The table below lists the minimum optical phonon frequency, elastic constant C11 and maximum zone-centre phonon frequency without LO shift of 13 crystals of four elements, all calculated with PET-OMat-S in UPET.

```
crystal      structure  min. optical phonon at Γ (cm⁻¹)  C11 (GPa)  max. phonon at Γ, no LO shift (cm⁻¹)
CoNiC2O6           R-3                           196.99        271                               1392.32
Ca2LaFeO6          R-3                           144.89        199                                542.53
ZrWSiN             R3m                           115.78        180                                501.38
Li2MnZnO4        P-6m2                           105.16        141                                573.94
Cd3CoAgPd3        P4mm                            70.94        122                                181.45
Ti2AlMoC2       P6_3mc                            69.68        335                                654.74
Mn4Sn2CN         P-3m1                            59.55        223                                563.31
NbAl2Co8Ag        P3m1                            54.68        243                                368.59
Ti3Al2W3C4       P-3m1                            53.99        359                                672.29
Sm2AgAuSb4       P-4m2                            41.84        111                                145.97
Ga4InSb3P2         R3m                            32.30         95                                331.69
Cs2ZrPCl         P-6m2                            27.92         40                                297.08
AlIn6Sb3As4        R3m                            21.38         76                                302.25
```

- The highest elastic constant C11 in the table belongs to Ti3Al2W3C4, at 359 GPa, while Cs2ZrPCl has the lowest, at 40 GPa.
- The maximum zone-centre phonon frequency without LO shift and the elastic constant C11 broadly rise together: a higher maximum zone-centre phonon frequency without LO shift usually comes with a higher elastic constant C11.
- A counterexample is Li2MnZnO4, whose maximum zone-centre phonon frequency without LO shift (573.94 cm⁻¹) is higher than that of NbAl2Co8Ag (368.59 cm⁻¹) but whose elastic constant C11 (141 GPa) is lower than the value for NbAl2Co8Ag (243 GPa).
- Taken as a group, the 4 crystals that contain carbon average 297 GPa in elastic constant C11, against 134 GPa for all other entries.